Computed density of states near the Fermi level and Fermi velocity across crystals that contain carbon

The table lists the density of states near the Fermi level and Fermi velocity of 10 crystals that contain carbon, calculated with LDA in FLEUR. The geometries used were relaxed with PBEsol in advance. Mean atomic masses are given for reference and follow from the formulae.

| crystal | structure | DOS within 0.2 eV of the Fermi level (states/eV per atom) | mean Fermi velocity (×10⁵ m/s) | mean atomic mass (u) |
|---|---|---|---|---|
| TaSiC2 | R3m | 0.390 | 3.715 | 58 |
| ZrHfC | R3m | 0.498 | 3.912 | 94 |
| Ge3C | P3m1 | 0.221 | 4.589 | 57 |
| ScNbC2 | P4/mmm | 0.174 | 4.651 | 40 |
| Ti2CO | R-3m | 0.415 | 4.898 | 31 |
| TaVC2 | P4/mmm | 0.495 | 5.271 | 64 |
| PtSiC | half-Heusler | 0.441 | 5.520 | 78 |
| HfTiCN | P4/mmm | 0.286 | 6.814 | 63 |
| Zr2CO | R-3m | 0.297 | 6.880 | 53 |
| Nb2CN | P4/mmm | 0.414 | 8.341 | 53 |

Of all the entries, Nb2CN has the highest Fermi velocity, at 8.341 ×10⁵ m/s. The lowest Fermi velocity, 3.715 ×10⁵ m/s, is found for TaSiC2. No clear link between the Fermi velocity and the mean atomic mass appears in these data.